Calculated volume per atom, formation energy and minimum direct gap for crystals of space group Pm

The table below lists volume per atom, formation energy and minimum direct gap for 8 crystals of space group Pm, all calculated with PBEsol in the unnamed code.

| crystal | volume per atom (Å³) | formation energy (eV/atom) | minimum direct gap (eV) |
|---|---|---|---|
| CrAg6GeS8 | 21.1 | −0.23 | 0.6 |
| Si4GePbN8 | 11.8 | −0.56 | 1.6 |
| ZrSi4GeN8 | 11.8 | −0.99 | 2.6 |
| Sc4AlInN6 | 10.9 | −1.49 | 0.8 |
| WSiO5 | 13.5 | −2.23 | 2.7 |
| BaCaSn2O6 | 13.6 | −2.24 | 1.4 |
| Zr2HfGeO8 | 19.4 | −2.89 | 4.1 |
| La2LuScO6 | 16.0 | −3.48 | 3.5 |

Of all entries, CrAg6GeS8 shows the largest volume per atom, 21.1 Å³, and Sc4AlInN6 the smallest, 10.9 Å³. Formation energy and volume per atom show no clear relation here. The 3 crystals that contain nitrogen have a mean volume per atom of 11.5 Å³, the others one of 16.7 Å³.